Below are the mean nearest-neighbour distance and surface energy of 10 films that contain silicon, as calculated using r2SCAN in GPAW 26.7.0.

```
crystal        crystal structure    film  mean nearest-neighbour distance (Å)  surface energy (J/m²)
NaAlSi(100)               P4/nmm  10.3 Å                                 2.71                    0.7
Pt2SiGe(100)              Pmn2_1   3.6 Å                                 2.44                    1.0
HfSiSe(100)               P4/nmm   3.6 Å                                 2.54                    1.0
TiCoSiGe(100)             Pmn2_1   3.8 Å                                 2.35                    1.5
Si2GeC(110)                I-42d   5.3 Å                                 1.98                    1.5
ZrSiS(100)                P4/nmm   8.8 Å                                 2.57                    1.8
CrSi2(0001)               P6_422  10.5 Å                                 2.40                    2.0
YRh2Si2(100)              I4/mmm   4.0 Å                                 2.44                    2.0
NbSi2(0001)               P6_222  11.0 Å                                 2.58                    2.4
HfVSi(100)                P4/nmm   9.1 Å                                 2.57                    2.8
```

The surface energy ranges from 0.7 J/m² for NaAlSi(100) to 2.8 J/m² for HfVSi(100). In this table there is no clear relationship between mean nearest-neighbour distance and surface energy.